# Crystals of space group Cmmm compared by degree of spin polarisation near the Fermi level, density of states near the Fermi level and maximum atomic spin moment

This memo covers 12 crystals of space group Cmmm. Their degree of spin polarisation near the Fermi level, density of states near the Fermi level and maximum atomic spin moment come from LDA calculations run in SIESTA and are given in the table that follows. Before these calculations, all structures had been relaxed with PBEsol.

| crystal | degree of spin polarisation (%) | DOS within 0.2 eV of the Fermi level (states/eV per atom) | max. spin moment of an atom (μB) |
|---|---|---|---|
| MnCr2Ni2Pt3 | 23.1 | 1.4 | 2.7 |
| MnFeNiPt | 10.5 | 1.5 | 2.7 |
| Co5Ir | 9.5 | 1.6 | 1.3 |
| MnNi2Pt3Ru2 | 0.1 | 1.5 | 2.4 |
| MnCo2Pt5 | 9.7 | 1.2 | 3.4 |
| TiVO4 | 91.8 | 0.5 | 0.9 |
| HfVO4 | 100.0 | 0.6 | 1.0 |
| MnCo2Pd5 | 60.6 | 1.1 | 3.7 |
| Co3Pd | 75.3 | 1.2 | 1.7 |
| MnCo2Ni5 | 29.3 | 1.3 | 2.6 |
| Fe2PdPt | 46.6 | 0.7 | 2.9 |
| FeNi2Pt | 59.9 | 1.1 | 2.8 |

The highest density of states near the Fermi level in the table belongs to Co5Ir, and the lowest density of states near the Fermi level belongs to TiVO4. In most rows, a higher density of states near the Fermi level is paired with a lower degree of spin polarisation near the Fermi level. Treat this as a tendency, not a rule. When Co3Pd and Fe2PdPt are compared, the tendency is reversed: Co3Pd has the higher density of states near the Fermi level, 1.2 states/eV per atom against 0.7 states/eV per atom, yet its degree of spin polarisation near the Fermi level is higher, 75.3 % against 46.6 %. MnCr2Ni2Pt3 and MnCo2Pt5 are a further exception. The density of states near the Fermi level is higher for MnCr2Ni2Pt3 (1.4 states/eV per atom) than for MnCo2Pt5 (1.2 states/eV per atom), but the degree of spin polarisation near the Fermi level does not follow, since 23.1 % for MnCr2Ni2Pt3 is higher than 9.7 % for MnCo2Pt5. Averaged over the 6 crystals that contain manganese, the density of states near the Fermi level is 1.3 states/eV per atom, compared with 0.9 states/eV per atom for the remaining crystals.